## Calculated band gaps of crystals that contain oxygen

I've put the band gaps of 7 crystals that contain oxygen into the table below. The figures come from r2SCAN+rVV10 calculations run in VASP. The structures had already been relaxed with PBE before any of these calculations. Unlike the other values, the mean atomic mass does not depend on the calculations, only on the formula.

```
crystal	structure	band gap (eV)	mean atomic mass (u)
Ba2LaAg3O7	Pmmm	0.00	65
Ba2HfTiO6	P4mm	2.82	60
AlBiO3	R3m	2.95	57
Hf2Ti3O10	R-3m	1.88	44
YMn2O4	I4_1/a	0.00	38
Ga2O3	R-3c	2.99	37
TiAlO3	R3c	0.00	25
```

Compare AlBiO3 and Ga2O3: nearly equal in band gap (2.95 eV, 2.99 eV), yet clearly apart in mean atomic mass (57 u, 37 u). I can't see any clear relation between band gap and mean atomic mass in this table.